Calculated gap between filled and empty levels and maximum atomic spin moment for nitrogen-doped crystals that contain oxygen

The table lists 13 nitrogen-doped crystals that contain oxygen. For each one it gives the gap between filled and empty levels and maximum atomic spin moment. All values were calculated with PBEsol in the unnamed code.

| crystal | crystal structure | defect | gap between filled and empty levels (eV) | max. spin moment of an atom (μB) |
|---|---|---|---|---|
| TiNiO3 | R-3 | N-doped, cell of 40 atoms | 0.139 | 1.5 |
| NiMoO4 | P2/c | N-doped, cell of 24 atoms | 0.000 | 1.4 |
| TiSiGeSnO8 | Imm2 | N-doped, cell of 36 atoms | 0.931 | 0.6 |
| LiNbO3 | R3c | N-doped, cell of 40 atoms | 0.336 | 0.6 |
| TiSiO4 | P2 | N-doped, cell of 36 atoms | 0.406 | 0.5 |
| MgZnGe2O6 | R3 | N-doped, cell of 40 atoms | 0.872 | 0.5 |
| Sr2ZrHfO6 | I4/m | N-doped, cell of 40 atoms | 0.000 | 0.5 |
| ZrHf3O8 | Pmm2 | N-doped, cell of 24 atoms | 0.210 | 0.5 |
| K6Si2O7 | P2_1/c | N-doped, cell of 30 atoms | 0.538 | 0.5 |
| ThHfSi2O8 | I-4m2 | N-doped, cell of 36 atoms | 0.000 | 0.4 |
| Mg3ZnO4 | R-3m | N-doped, cell of 32 atoms | 0.000 | 0.4 |
| InGaZnO4 | R3m | N-doped, cell of 28 atoms | 0.000 | 0.4 |
| Si2CO6 | C2 | N-doped, cell of 54 atoms | 0.945 | 0.2 |

The gap between filled and empty levels does not tell you much about the maximum atomic spin moment here. We see no clear trend. Take the 5 crystals that contain silicon. On average, their gap between filled and empty levels is 0.564 eV. The other crystals average 0.195 eV.